Mean nearest-neighbour distances in a set of crystals that contain arsenic

Here we have calculated the mean nearest-neighbour distances for 8 crystals that contain arsenic, using PBEsol as the method and VASP 6.6.1 as the program, and collected the results in a table. The mean atomic mass in the table is not a result of the calculations. It follows directly from the chemical formula.

```
crystal           mean atomic mass (u)  mean nearest-neighbour distance (Å)
SrHgAsBr (Pmm2)                 110.76                               2.8124
As4Te3 (C2/m)                    97.50                               2.7731
In8Sb3As2P3 (Pm)                 95.41                               2.6125
InAs (Immm)                      94.87                               2.8268
GaIn5As6 (Pmm2)                  91.11                               2.5761
AlIn5As6 (P3m1)                  87.55                               2.5887
In8AsN7 (R3)                     68.22                               2.1837
Al2AsP (P4/mmm)                  39.96                               2.5713
```

- Of all the crystals listed, InAs has the largest mean nearest-neighbour distance (2.8268 Å) and In8AsN7 the smallest (2.1837 Å).
- There is a clear trend between the mean nearest-neighbour distance and the mean atomic mass. On the whole, the crystals with a larger mean nearest-neighbour distance also show a higher mean atomic mass.
- The comparison of InAs with As4Te3 goes against the trend. Although InAs has the larger mean nearest-neighbour distance of the two, 2.8268 Å rather than 2.7731 Å, its mean atomic mass is lower: 94.87 u against 97.50 u.
- Two crystals can be alike in one property and quite different in another. GaIn5As6 and Al2AsP have nearly the same mean nearest-neighbour distance, 2.5761 Å and 2.5713 Å, but their mean atomic mass differs clearly, at 91.11 u and 39.96 u.